We calculated the ionisation energy, band gap and electron affinity for 7 films with (111) faces that contain germanium with PBE in GPAW 26.7.0, and the results are listed below. Before these calculations, the crystal structures had been relaxed with a different method, PBEsol.

| crystal | crystal structure | film | ionisation energy (eV) | band gap (eV) | electron affinity (eV) |
|---|---|---|---|---|---|
| Ge4F(111) | – | 13 Å, H-capped, F at the surface | 7.0 | 0.24 | 6.8 |
| Ge4Cl(111) | – | 13 Å, H-capped, Cl at the surface | 5.9 | 0.27 | 5.6 |
| Ge4Br(111) | – | 13 Å, H-capped, Br at the surface | 5.4 | 0.24 | 5.2 |
| Mg4Be2Ge3(111) | – | 11 Å, Be at the surface | 4.7 | 0.22 | 4.5 |
| Ge4H(111) | – | 13 Å, H-capped, H at the surface | 4.4 | 0.38 | 4.0 |
| Ge(111) | diamond | 13.1 Å, H-capped | 4.3 | 0.46 | 3.8 |
| Mg2Ge(111) | – | 11 Å, Mg at the surface | 3.2 | 0.45 | 2.8 |

There is a tendency here: a larger band gap usually goes along with a lower ionisation energy. The trend is not followed by Ge4Cl(111) and Mg4Be2Ge3(111). The band gap of Ge4Cl(111) is larger (0.27 eV, against 0.22 eV for Mg4Be2Ge3(111)), while the ionisation energy of Ge4Cl(111), at 5.9 eV, is higher than the 4.7 eV of Mg4Be2Ge3(111).